This table contains the mean nearest-neighbour distance and lattice parameter c of 10 crystals of space group R-3m that contain tellurium. All values were obtained from calculations with HSE06+D3 in VASP 6.6.1.

```
crystal   mean nearest-neighbour distance (Å)  c (Å)
As2Te2S                                2.7328  28.90
P2Te2Se                                2.6740  28.68
Bi2TeSe2                               2.9285  30.06
As2Te2Se                               2.7812  29.22
Sb2Te3                                 3.0146  30.62
La2Te2S                                3.0896  30.89
P2Te2S                                 2.6147  28.21
Bi2Te3                                 3.0860  31.10
Bi2Te2S                                3.0049  30.31
Bi2Te2Se                               3.0399  30.66
```

Of the crystals in the table, Bi2Te3 has the largest lattice parameter c (31.10 Å) and P2Te2S the smallest (28.21 Å). In most cases, a larger lattice parameter c is accompanied by a larger mean nearest-neighbour distance. Bi2Te3 departs from this tendency: its lattice parameter c is larger than that of La2Te2S (31.10 Å against 30.89 Å), yet its mean nearest-neighbour distance is smaller (3.0860 Å against 3.0896 Å). A mean lattice parameter c of 30.53 Å is found for the 4 crystals that contain bismuth, compared with 29.42 Å for the rest of the table.